### Selected crystals of four elements and their calculated volume per atom and net spin moment per atom

Calculations with PBE in VASP provided the volume per atom and net spin moment per atom of the 18 crystals of four elements collected in the following table.

```
crystal	volume per atom (Å³)	net moment per atom (μB)
MnNi4SiC2 (I4/mcm)	9.8	0.4
Mn3Fe2SiC (Cmcm)	10.3	0.7
FeNiIr2C2 (P-62m)	10.6	0.5
Hf2TiVN4 (Cmmm)	10.7	0.1
MnFe2Co2Ni7 (Pmmm)	11.2	1.3
TiMn2SnO6 (R3)	11.5	0.0
Fe4CoNi2Pd (P4/mmm)	12.2	1.8
Y4Ni16B3C (P-6m2)	12.3	0.0
Zr2V3Fe9P7 (P-6)	12.3	0.4
Fe5NiGeSn (Amm2)	12.9	1.5
ScFeAu2O4 (C2/m)	13.5	0.0
Fe6Si3Ge2Sn (P3m1)	14.1	0.6
Fe3Ni2AgPt6 (C2/m)	14.3	1.1
Sc4Fe3CoRh4 (P2/m)	15.4	0.7
Hf2MnAl2Mo (Amm2)	16.8	0.2
Ti5Fe3NiSb4 (R3m)	16.8	0.2
Y2Mn3CuGe4 (Pmm2)	17.1	0.0
Sc3Mn2Pd4Pb6 (Immm)	22.1	0.6
```

The volume per atom ranges from 9.8 Å³ for MnNi4SiC2 to 22.1 Å³ for Sc3Mn2Pd4Pb6. Within this table, the net spin moment per atom and the volume per atom show no clear relation to each other.